Consider the following 11 crystals that contain tungsten. Their formation energies were calculated using CP2K 2026.2 at the PBE level, and the results are given in the table. The mean atomic mass is simply worked out from the formula, and so stands apart from the calculated values.

```
crystal      structure  mean atomic mass (u)  formation energy (eV/atom)
RuWO5             I4mm                 52.13                       -1.40
VWSi4             C2/m                 57.85                       -0.35
CrWSi4            Cmmm                 58.03                       -0.30
TiV2WGe8          C222                 76.22                       -0.11
W2Si3Ge             Cm                 87.43                       -0.22
W2MoSiGe5           C2                 94.98                        0.08
V2W        cubic Laves                 95.24                       -0.04
TaNbW2            C2/m                160.38                       -0.06
NbW3              P2/m                161.11                       -0.04
TaW7             P-4m2                183.48                        0.06
PtW3              P2/m                186.65                        0.09
```

Crystals with a higher formation energy tend, on the whole, to have a higher mean atomic mass as well. Compare W2MoSiGe5 with NbW3: W2MoSiGe5 has the higher formation energy, 0.08 eV/atom as against -0.04 eV/atom, and yet its mean atomic mass (94.98 u) is lower than that of NbW3 (161.11 u).